# Defect formation energy and maximum shift of a host atom of nitrogen interstitials in crystals that contain indium

For 20 nitrogen interstitials in crystals that contain indium I computed the defect formation energy and maximum shift of a host atom with PBE. The calculations were carried out in VASP 6.6.1, and the table summarizes the results.

| crystal | crystal structure | defect | defect formation energy (eV) | max. shift of a host atom (Å) |
|---|---|---|---|---|
| ScAlInN3 | P3m1 | N interstitial, cell of 25 atoms | 3.434 | 0.568 |
| GaInAsN | R3m | N interstitial, −1% biaxial strain in the (0001) plane, cell of 29 atoms | 2.376 | 1.352 |
| YSc3In2N6 | Pmm2 | N interstitial, cell of 25 atoms | 2.377 | 0.461 |
| AlGaIn2N4 | Pm | N interstitial, cell of 33 atoms | 3.181 | 0.623 |
| Al4In | I4/mmm | N interstitial, cell of 26 atoms | -1.185 | 0.204 |
| Sc4InN5 | Immm | N interstitial, cell of 31 atoms | 3.519 | 0.634 |
| InNi3 | Cu3Au type | N interstitial, cell of 33 atoms | -0.750 | 0.044 |
| AlIn5N6 | P3m1 | N interstitial, cell of 37 atoms | 2.005 | 0.726 |
| Y2Sc3InN6 | Cm | N interstitial, cell of 25 atoms | 2.709 | 0.598 |
| Nb2InC | P6_3/mmc | N interstitial, cell of 33 atoms | 1.272 | 0.203 |
| AlGaInN3 | P3m1 | N interstitial, cell of 37 atoms | 3.232 | 0.674 |
| AlGa3In4N8 | P-4 | N interstitial, cell of 33 atoms | 3.716 | 0.820 |
| Sc3InN4 | I4/mmm | N interstitial, cell of 33 atoms | 3.583 | 0.602 |
| InN | wurtzite | N interstitial, cell of 37 atoms | 3.382 | 0.610 |
| In3SbAsN | P3m1 | N interstitial, cell of 25 atoms | 0.685 | 0.926 |
| InAlN2 | P3m1 | N interstitial, cell of 37 atoms | 2.911 | 0.685 |
| Sc5InN6 | C2/m | N interstitial, cell of 25 atoms | 3.753 | 0.368 |
| GaIn2Te3 | P-3m1 | N interstitial, cell of 25 atoms | 1.915 | 0.905 |
| YSc2InN4 | I-4m2 | N interstitial, cell of 33 atoms | 2.593 | 0.702 |
| Al3InN4 | P-43m | N interstitial, cell of 33 atoms | 3.889 | 0.709 |

The maximum shifts of a host atom and defect formation energies in the table do not vary together in any evident manner.

The defects considered here carry no charge. Their energies are referenced to the pure elements, with which atoms are exchanged.